Crystals that contain palladium and their Fermi velocity and density of states near the Fermi level

For 11 crystals that contain palladium we ran WC calculations in Elk. The table shows the resulting Fermi velocity and density of states near the Fermi level. Structure relaxation was done beforehand, using r2SCAN. The mean atomic mass column is not computed by the method. It is fixed by the formula of each crystal.

| crystal | mean Fermi velocity (×10⁵ m/s) | mean atomic mass (u) | DOS within 0.2 eV of the Fermi level (states/eV per atom) |
|---|---|---|---|
| AuPd (R-3m) | 4.8 | 151.7 | 0.73 |
| TaPd (P4/mmm) | 5.1 | 143.7 | 0.75 |
| PdTe (zinc blende) | 7.3 | 117.0 | 0.82 |
| PdTe (rock salt) | 9.4 | 117.0 | 0.63 |
| PdTe (NiAs type) | 5.7 | 117.0 | 0.53 |
| PdTe (wurtzite) | 5.3 | 117.0 | 0.85 |
| PdSn (NiAs type) | 7.7 | 112.6 | 0.49 |
| GaPd (CsCl type) | 8.9 | 88.1 | 0.33 |
| CuPd (CsCl type) | 3.0 | 85.0 | 1.01 |
| LiPd2Ge (Heusler) | 7.1 | 73.1 | 0.45 |
| AlPd (CsCl type) | 9.8 | 66.7 | 0.32 |

The highest Fermi velocity in the table belongs to AlPd (9.8 ×10⁵ m/s). The lowest Fermi velocity belongs to CuPd (3.0 ×10⁵ m/s). If you compare pairs of crystals, the one with the higher density of states near the Fermi level mostly has the lower Fermi velocity. The tendency does not hold for PdTe (rock salt) and LiPd2Ge. The density of states near the Fermi level of PdTe (rock salt) is 0.63 states/eV per atom and that of LiPd2Ge is 0.45 states/eV per atom, but the Fermi velocity of PdTe (rock salt) (9.4 ×10⁵ m/s) is higher than that of LiPd2Ge (7.1 ×10⁵ m/s).